Computed density, mean nearest-neighbour distance and band gap of crystals that contain magnesium

For 11 crystals that contain magnesium, the density, mean nearest-neighbour distance and band gap were computed with Quantum ESPRESSO using PBEsol. The values are collected in the table below.

| crystal | density (g/cm³) | mean nearest-neighbour distance (Å) | band gap (eV) |
|---|---|---|---|
| MgHg4Te3Se2 (I-4m2) | 7.166 | 2.7221 | 0.0 |
| MgPb2 (P-6m2) | 8.880 | 3.2523 | 0.0 |
| Li2MgPb (P6_3/mmc) | 4.604 | 2.8354 | 0.0 |
| MgZr (WC type) | 4.444 | 3.0190 | 0.0 |
| CaMg9Co2 (P6/mmm) | 2.367 | 2.7158 | 0.0 |
| Mg3Zn3P4 (P-43m) | 3.409 | 2.4811 | 0.8 |
| Mg3P2 (P-3m1) | 2.331 | 2.5786 | 1.1 |
| Mg2ZnTe3 (I-4m2) | 4.368 | 2.7159 | 1.8 |
| MgAlInO4 (Imma) | 4.898 | 1.9765 | 2.7 |
| Mg2Ga3InO8 (R-3m) | 5.389 | 2.0038 | 2.7 |
| CsMgCl3 (R-3m) | 3.266 | 2.7099 | 5.0 |

The largest mean nearest-neighbour distance in the table, 3.2523 Å, belongs to MgPb2, whereas MgAlInO4 has the smallest, 1.9765 Å. The table shows a general tendency for the band gap to decrease with increasing mean nearest-neighbour distance, even if individual crystals depart from it. Counter to this trend, the mean nearest-neighbour distance of Mg2ZnTe3 (2.7159 Å) is larger than that of Mg3Zn3P4 (2.4811 Å), and yet the band gap of Mg2ZnTe3 (1.8 eV) is larger than that of Mg3Zn3P4 (0.8 eV). The crystals Mg2ZnTe3 and CsMgCl3 have nearly the same mean nearest-neighbour distance (2.7159 Å and 2.7099 Å), yet they differ clearly in band gap, with 1.8 eV and 5.0 eV.

Not all of these crystals need exist outside of calculation. Results of this kind leave open whether they can be made.